**Calculated band gap and effective hole mass for crystals that contain gallium**

The table lists the band gap and effective hole mass of 6 crystals that contain gallium, calculated with LDA in FLEUR MaX-R8.1. The crystal structures were relaxed with PBE before these calculations. The mean atomic mass is computed from the formula and is not an output of the calculations.

| crystal | structure | mean atomic mass (u) | band gap (eV) | hole mass (mₑ) |
|---|---|---|---|---|
| ScGa2N3 | P6_3mc | 37.7 | 2.068 | 0.63 |
| GaB3P4 | P-43m | 28.3 | 0.353 | 0.24 |
| Y2GaInN4 | I-4m2 | 52.3 | 1.361 | 0.87 |
| GaN | zinc blende | 41.9 | 1.552 | 0.33 |
| AlGa3In2N6 | C2/m | 45.8 | 0.484 | 0.60 |
| YGaO3 | R-3c | 41.3 | 3.619 | 1.15 |

- At 3.619 eV, the band gap of YGaO3 is the largest in the set. The band gap of GaB3P4, 0.353 eV, is the smallest.
- Crystals with a larger band gap tend to have a larger effective hole mass as well, though not without exception.
- Compare ScGa2N3 and Y2GaInN4: the band gap is 2.068 eV for ScGa2N3 and 1.361 eV for Y2GaInN4, so ScGa2N3 has the larger band gap. Its effective hole mass is nevertheless smaller, at 0.63 mₑ against 0.87 mₑ.